Ionisation energy, band gap and electron affinity of films that contain hydrogen

Consider the 12 films that contain hydrogen in the table below, whose ionisation energy, band gap and electron affinity have been obtained from HSE06@PBE calculations run in GPAW. The crystal structures used here had been relaxed beforehand with another method, PBE.

\begin{tabular}{lrrrrr}
\hline
crystal & crystal structure & film & ionisation energy (eV) & band gap (eV) & electron affinity (eV) \\
\hline
RbNaHI(110) & P4mm & 6.1 Å & 5.321 & 4.1 & 1.17 \\
Cd3H2F4(111) & – & 10 Å, H at the surface & 6.406 & 3.3 & 3.13 \\
SrH2(111) & fluorite & 10.2 Å & 4.785 & 2.6 & 2.19 \\
AlH3(010) & Pnnm & 7.4 Å & 7.687 & 4.1 & 3.61 \\
Si4H(111) & – & 13 Å, H-capped, H at the surface & 5.104 & 1.6 & 3.48 \\
InHO2(100) & Pmn2\_1 & 13.3 Å & 7.765 & 3.1 & 4.70 \\
CaHCl(11-20) & P6\_3/mmc & 5.8 Å & 5.290 & 4.2 & 1.10 \\
MgH2(100) & rutile & 13.5 Å & 6.860 & 4.5 & 2.36 \\
RbH(001) & rock salt & 12.1 Å & 4.260 & 3.6 & 0.67 \\
CaH2(100) & Pnma & 14.8 Å & 5.914 & 4.3 & 1.66 \\
Cs3HBr2(11-20) & P-6m2 & 4.9 Å & 4.602 & 3.6 & 1.03 \\
Na3HF2(100) & C2/m & 15.1 Å & 5.303 & 4.5 & 0.83 \\
\hline
\end{tabular}

Of all the crystals in the table, InHO2(100) has the highest ionisation energy, 7.765 eV, and RbH(001) the lowest, 4.260 eV. As a rule, though not without exceptions, a higher ionisation energy goes together with a larger electron affinity in this table. CaH2(100) and Si4H(111) go against this tendency. CaH2(100) has the higher ionisation energy (5.914 eV against 5.104 eV), yet its electron affinity is smaller: 1.66 eV against 3.48 eV. We find another departure from the pattern in Na3HF2(100) and SrH2(111). With 5.303 eV, the ionisation energy of Na3HF2(100) is higher than the 4.785 eV of SrH2(111), and yet the electron affinity of Na3HF2(100), 0.83 eV, is smaller than that of SrH2(111), 2.19 eV.